The table lists the mean nearest-neighbour distance and formation energy of 12 crystals of space group Pmm2. All values were calculated with MS2 in VASP 6.6.1.

\begin{tabular}{lrr}
\hline
crystal & mean nearest-neighbour distance (Å) & formation energy (eV/atom) \\
\hline
TiNbSiGe & 2.6015 & -0.413 \\
Ti2W2Si3Ge & 2.6038 & -0.200 \\
Al3InSbP3 & 2.4454 & -0.440 \\
Al3InAsP3 & 2.4082 & -0.572 \\
MgHgTeSe & 2.6657 & -0.641 \\
Al2Ga2PN3 & 1.9773 & -0.754 \\
GaInSbAs & 2.5779 & -0.150 \\
ZrSiC2 & 1.8466 & 0.453 \\
Ti2TaMoSi4 & 2.6101 & -0.297 \\
Al2B2PN3 & 1.7427 & -0.667 \\
TaSiC2 & 1.8163 & 0.518 \\
Hf2TeN & 2.4852 & -0.782 \\
\hline
\end{tabular}

The table shows no clear relation between the mean nearest-neighbour distance and the formation energy. MgHgTeSe has the largest mean nearest-neighbour distance in the table, at 2.6657 Å. Al2B2PN3 has the smallest, at 1.7427 Å.